For 7 crystals of space group P-3m1 that contain selenium, the elastic constant C13 and band gap were calculated in the unnamed plane-wave code at the rVV10 level and are listed in the table.

| crystal | C13 (GPa) | band gap (eV) |
|---|---|---|
| ZrTeSe | 13 | 0.00 |
| WTeSe | 14 | 0.61 |
| Sc2Ge2Se3S2 | 22 | 0.87 |
| NbTeSe | 20 | 0.00 |
| WMoSe4 | 14 | 0.80 |
| Si2SeS3 | 10 | 0.92 |
| ReTeSe | 20 | 0.00 |

Among the 4 crystals that contain tellurium, the band gap averages 0.15 eV. The other crystals average 0.86 eV. We see no clear link between the band gap and the elastic constant C13 among these crystals.